For 12 films with (100) faces, we report the minimum direct gap, electron affinity and ionisation energy as obtained from calculations with r2SCAN, run in the unnamed plane-wave code.

\begin{tabular}{lrrrrr}
\hline
crystal & crystal structure & film & minimum direct gap (eV) & electron affinity (eV) & ionisation energy (eV) \\
\hline
WO3(100) & P4/ncc & 13.1 Å & 1.44 & 7.55 & 8.983 \\
Ga3As2P(100) & I-4m2 & 10.0 Å & 1.58 & 4.17 & 5.253 \\
LaHS(100) & P4/nmm & 12.2 Å & 1.13 & 2.88 & 4.006 \\
AlGa2As3(100) & Imm2 & 10.0 Å & 1.60 & 4.21 & 5.325 \\
CdHg2Se2S(100) & Cmc2\_1 & 12.8 Å & 1.09 & 4.78 & 5.873 \\
Lu4S5O(100) & C2 & 4.9 Å & 2.64 & 3.01 & 5.593 \\
ZnAlNO(100) & Pca2\_1 & 11.0 Å & 2.23 & 3.49 & 5.659 \\
SrO2(100) & Cmcm & 10.3 Å & 3.01 & 1.27 & 4.253 \\
Si3Ge(100) & C2 & 6.7 Å, H-capped & 1.37 & 3.58 & 4.484 \\
Si2Sn(100) & Imma & 8.1 Å, H-capped & 0.92 & 3.70 & 4.622 \\
SnO2(100) & rutile & 9.7 Å & 2.25 & 6.21 & 8.433 \\
Si3Sn(100) & C2/m & 6.6 Å, H-capped & 1.43 & 3.48 & 4.886 \\
\hline
\end{tabular}

The electron affinities do not follow the minimum direct gaps in any clear way across this set. Splitting the table into the 5 crystals that contain oxygen and all others gives mean minimum direct gaps of 2.31 eV and 1.30 eV, respectively.

The minimum direct gap hardly separates WO3(100) (1.44 eV) from Si3Sn(100) (1.43 eV), while the electron affinity does: 7.55 eV against 3.48 eV. The minimum direct gap is largest for SrO2(100), with 3.01 eV, and smallest for Si2Sn(100), with 0.92 eV.